We calculated the longitudinal speed of sound, Young's modulus and elastic constant C13 of 15 crystals of space group P-6m2 with PET-MAD-S 1.6, using UPET. The results are listed below.

```
crystal    longitudinal speed of sound (km/s)  Young's modulus (GPa)  C13 (GPa)
Zr2TiNbN4                                 8.2                 427.57      91.78
Zr2HfNbN4                                 7.2                 420.24      94.47
TaMoC2                                    6.4                 400.13     112.34
V2SiS2N2                                  9.1                 338.49      83.39
La2TiMoN4                                 6.6                 270.48     118.52
Nb2AsP                                    6.5                 268.72     114.36
Nb3VC2N2                                  7.2                 227.53      81.60
NaNbSeS                                   5.2                 112.98      31.13
V2SiAs2S2                                 5.6                 101.32      48.64
ScCu2IN2                                  5.0                  95.75      69.87
InCu2Sb                                   3.8                  70.66      52.85
SrMgSi                                    5.1                  62.77      15.17
BaAlPb                                    3.4                  59.47      18.32
MgCuSe2                                   4.1                  40.35      29.31
Ba2Na2CS                                  3.6                  36.54      13.50
```

Crystals with a higher Young's modulus mostly have a higher elastic constant C13 as well. Zr2TiNbN4 and La2TiMoN4 run counter to this tendency. The Young's modulus of Zr2TiNbN4 (427.57 GPa) exceeds that of La2TiMoN4 (270.48 GPa), whereas the elastic constant C13 of Zr2TiNbN4 (91.78 GPa) is lower than that of La2TiMoN4 (118.52 GPa). Averaged over the 6 crystals that contain nitrogen, the elastic constant C13 is 89.94 GPa. For the rest it is 48.40 GPa. La2TiMoN4 has the highest elastic constant C13 in the table, 118.52 GPa, and Ba2Na2CS has the lowest elastic constant C13, 13.50 GPa.